Using PBEsol as implemented in GPAW, the net spin moment per atom, mean nearest-neighbour distance and density of 8 crystals that contain hafnium were calculated. The results are shown below.

```
crystal    structure  net moment per atom (μB)  mean nearest-neighbour distance (Å)  density (g/cm³)
HfTiF6         Fm-3m                      0.25                               2.0223            4.191
HfVO4         Pmc2_1                      0.17                               1.8690            4.672
HfV3O8          C2/m                      0.25                               1.9289            6.082
ZrHfV2O8        P422                      0.17                               1.8864            6.745
Sr2HfMnO6       I4/m                      0.30                               2.0586            6.880
HfVO4           R-3m                      0.17                               2.0674            8.338
ScHfMn4        F-43m                      0.30                               2.5700            9.065
Hf4NbCrN6      P-3m1                      0.15                               2.1923           12.127
```

Crystals with a larger mean nearest-neighbour distance mostly also have a higher density. Not every pair follows the pattern. For HfTiF6 and ZrHfV2O8, the mean nearest-neighbour distances are 2.0223 Å and 1.8864 Å, so HfTiF6 has the larger mean nearest-neighbour distance, yet the densities are 4.191 g/cm³ and 6.745 g/cm³, and the density of HfTiF6 is the lower one. At 12.127 g/cm³, the density of Hf4NbCrN6 is the highest listed here. The lowest value, 4.191 g/cm³, is that of HfTiF6.